Below, work function and density of states near the Fermi level for 10 films that contain iridium. All of it was calculated in SIESTA 5.4.2 at the LDA level. The atoms sit where a prior r2SCAN relaxation put them.

```json
[
  {"crystal": "IrRu3(100)", "crystal structure": "Imm2", "film": "5.4 Å", "work function (eV)": 4.6, "DOS within 0.2 eV of the Fermi level (states/eV per atom)": 1.5},
  {"crystal": "CdIr4(10-11)", "crystal structure": "R-3m", "film": "9.5 Å", "work function (eV)": 4.8, "DOS within 0.2 eV of the Fermi level (states/eV per atom)": 1.1},
  {"crystal": "VIr3(311)", "crystal structure": "Cu3Au type", "film": "4.6 Å", "work function (eV)": 5.1, "DOS within 0.2 eV of the Fermi level (states/eV per atom)": 1.1},
  {"crystal": "IrO2(110)", "crystal structure": "I4_1/amd", "film": "4.1 Å", "work function (eV)": 5.4, "DOS within 0.2 eV of the Fermi level (states/eV per atom)": 0.9},
  {"crystal": "TiIrSi2(001)", "crystal structure": "P2_1/m", "film": "6.0 Å", "work function (eV)": 5.0, "DOS within 0.2 eV of the Fermi level (states/eV per atom)": 0.8},
  {"crystal": "ZrIr2MoSi2(100)", "crystal structure": "Pmn2_1", "film": "3.8 Å", "work function (eV)": 4.5, "DOS within 0.2 eV of the Fermi level (states/eV per atom)": 0.8},
  {"crystal": "Ba2IrO4(100)", "crystal structure": "I4/mmm", "film": "6.0 Å", "work function (eV)": 3.0, "DOS within 0.2 eV of the Fermi level (states/eV per atom)": 0.8},
  {"crystal": "IrW(001)", "crystal structure": "Pmma", "film": "14.4 Å", "work function (eV)": 5.1, "DOS within 0.2 eV of the Fermi level (states/eV per atom)": 0.8},
  {"crystal": "PtIrSiGe(010)", "crystal structure": "Pmn2_1", "film": "11.0 Å", "work function (eV)": 4.9, "DOS within 0.2 eV of the Fermi level (states/eV per atom)": 0.6},
  {"crystal": "NiIrSiGe(110)", "crystal structure": "Pmm2", "film": "6.8 Å", "work function (eV)": 4.8, "DOS within 0.2 eV of the Fermi level (states/eV per atom)": 0.4}
]
```

- Sorting by density of states near the Fermi level does not put the work function in any recognisable order.
- The mean density of states near the Fermi level is 0.7 states/eV per atom for the 4 crystals that contain silicon and 1.0 states/eV per atom for all the others.
- The density of states near the Fermi level spans from NiIrSiGe(110), at 0.4 states/eV per atom, to IrRu3(100), at 1.5 states/eV per atom.